**Lattice parameter a, density and formation energy for a set of crystals with the rutile structure**

Given below are lattice parameter a, density and formation energy of 16 crystals with the rutile structure, as calculated with LDA using VASP. The mean atomic mass column is fixed by composition and is not a result of the calculations. Volumes from LDA are usually slightly smaller than measured ones. Densities are accordingly slightly too high.

\begin{tabular}{lrrrr}
\hline
crystal & a (Å) & mean atomic mass (u) & density (g/cm³) & formation energy (eV/atom) \\
\hline
ZrO2 & 4.82 & 41 & 5.46 & -3.7986 \\
Ti2N & 4.87 & 37 & 5.15 & -1.6359 \\
IrS2 & 5.28 & 85 & 8.29 & -0.3649 \\
RuS2 & 5.25 & 55 & 5.49 & -0.4753 \\
RuO2 & 4.43 & 44 & 7.32 & -1.4656 \\
Hf2N & 5.25 & 124 & 13.95 & -1.5548 \\
TiO2 & 4.55 & 27 & 4.37 & -3.4520 \\
RuSe2 & 5.54 & 86 & 7.36 & -0.1745 \\
WO2 & 4.94 & 72 & 11.03 & -2.3058 \\
IrO2 & 4.45 & 75 & 11.90 & -1.1973 \\
MgF2 & 4.55 & 21 & 3.32 & -3.8250 \\
CeO2 & 5.03 & 57 & 6.29 & -3.6184 \\
VO2 & 4.53 & 28 & 4.92 & -2.7665 \\
IrSe2 & 5.58 & 117 & 9.60 & -0.0793 \\
PbO2 & 4.94 & 80 & 9.57 & -1.1928 \\
CuH2 & 4.19 & 22 & 5.20 & 0.1315 \\
\hline
\end{tabular}

Where the mean atomic mass is higher, the lattice parameter a is usually larger as well. The trend is not followed by IrO2 and Ti2N. The mean atomic mass of IrO2 is higher (75 u, against 37 u for Ti2N), while the lattice parameter a of IrO2, at 4.45 Å, is smaller than the 4.87 Å of Ti2N. Another exception is given by RuO2 and TiO2. The mean atomic mass of RuO2 is higher, at 44 u against 27 u, but its lattice parameter a of 4.43 Å is smaller than that of TiO2, which is 4.55 Å. For the series IrO2 4.45 Å, IrS2 5.28 Å, IrSe2 5.58 Å, one element is replaced by the next heavier member of its group each time. The lattice parameter a rises at every step. IrSe2 has the largest lattice parameter a in the table, at 5.58 Å. CuH2 has the smallest, at 4.19 Å.